# Calculated density, lattice parameter a and formation energy of crystals with the cubic Laves structure

The following table collects calculated values of the density, lattice parameter a and formation energy for 7 crystals with the cubic Laves structure. Each value was obtained with LDA, as implemented in Quantum ESPRESSO.

| crystal | density (g/cm³) | a (Å) | formation energy (eV/atom) |
|---|---|---|---|
| Li2Y | 2.602 | 8.066 | 0.1187 |
| LaAl2 | 5.017 | 7.993 | −0.5112 |
| YAg2 | 8.519 | 7.803 | −0.2280 |
| SrRh2 | 9.057 | 7.550 | −0.2478 |
| ZrV2 | 6.924 | 7.182 | 0.0396 |
| TaV2 | 11.043 | 6.981 | −0.1005 |
| HfCo2 | 13.131 | 6.693 | −0.4380 |

The density ranges from 2.602 g/cm³ for Li2Y to 13.131 g/cm³ for HfCo2. The table shows a tendency for the density to decrease as the lattice parameter a increases. YAg2 and ZrV2 run against this tendency. YAg2 has the larger lattice parameter a (7.803 Å against 7.182 Å), yet its density is higher (8.519 g/cm³ against 6.924 g/cm³).